Using RPBE in JDFTx 1.7.0, we calculated the density and volume per atom of 10 crystals of two elements, and the results are collected in the table below. The mean atomic mass is given by the formula of each crystal, not by the calculations.

```
crystal              mean atomic mass (u)  density (g/cm³)  volume per atom (Å³)
WC (WC type)                           98            15.31                  10.6
PbS (rock salt)                       120             7.07                  28.1
NbB2 (P6/mmm)                          38             6.78                   9.3
SnSb (rock salt)                      120             6.60                  30.3
Ag2S (antifluorite)                    83             6.49                  21.1
MoSi2 (I4/mmm)                         51             6.16                  13.7
AlCo (CsCl type)                       43             5.97                  11.9
InP (wurtzite)                         73             4.46                  27.1
AlN (wurtzite)                         20             3.19                  10.7
SiC (wurtzite)                         20             3.16                  10.5
```

A higher mean atomic mass tends to go with a higher density in this table. One pair that breaks the pattern is InP and NbB2. Although InP has a higher mean atomic mass (73 u, compared with 38 u for NbB2), its density is lower (4.46 g/cm³, compared with 6.78 g/cm³).

Although its atoms are heavier, InP is less dense than NbB2. This comes down entirely to space: each atom in InP occupies 27.1 Å³, compared with 9.3 Å³ in NbB2. Of all the crystals here, WC has the highest density, at 15.31 g/cm³, and SiC the lowest density, at 3.16 g/cm³.

As a rule, RPBE overestimates volumes by a small margin, so the densities it gives are somewhat low.